For 8 crystals of space group P3_221, we calculated the lattice parameter a and density with PET-MAD-S 1.6 in UPET 0.3.1, and the results are gathered in the table below. The mean atomic mass is simply worked out from the formula, so it is not a result of the calculations.

```
crystal	mean atomic mass (u)	a (Å)	density (g/cm³)
HgTe	164.1	4.683	8.18
Te	127.6	4.642	5.80
CdSe	95.7	4.218	6.22
SnO2	50.2	5.267	4.97
GeO2	34.9	5.005	4.23
TiO2	26.6	5.718	2.24
SiO2	20.0	4.924	2.63
CO2	14.7	4.018	3.43
```

There is a general tendency for the density to be higher in crystals whose mean atomic mass is higher. Compare TiO2 with CO2. Although the mean atomic mass of TiO2 (26.6 u) is higher than that of CO2 (14.7 u), the density of TiO2 (2.24 g/cm³) is lower than that of CO2 (3.43 g/cm³). Although the atoms in TiO2 are heavier than in CO2, the crystal of TiO2 is less dense. The volumes per atom explain this completely: 19.7 Å³ for TiO2 and 7.1 Å³ for CO2. Since density depends only on mass and volume per atom, the larger volume decides the matter.